Below are the calculated elastic constant C11 and shear modulus of 9 crystals that contain aluminium. All values were obtained with PET-OMAD-S in UPET.

```
crystal      structure  C11 (GPa)  shear modulus (GPa)
NbAl2Ru3        P4/mmm      376.7               115.14
AlGa2In2Sb5        R3m       77.5                23.04
AlW3             Pm-3n      483.0               128.86
Al4Sb3As         P-43m       82.5                30.57
AlGaSe3            R3c      127.2                29.48
Sr2AlCdHg4        R-3m       51.7                 6.80
V2AlC             R-3m      284.0                74.14
AlIn4BP6          P3m1      101.1                28.53
Sc5AlN6           P31m      240.7                74.42
```

The elastic constant C11 is mostly higher where the shear modulus is higher, though not in every case. Al4Sb3As and AlGaSe3 run against this tendency: Al4Sb3As has the higher shear modulus (30.57 GPa against 29.48 GPa), yet its elastic constant C11 is lower (82.5 GPa against 127.2 GPa). At 483.0 GPa, the elastic constant C11 of AlW3 is the highest in the set. That of Sr2AlCdHg4, 51.7 GPa, is the lowest.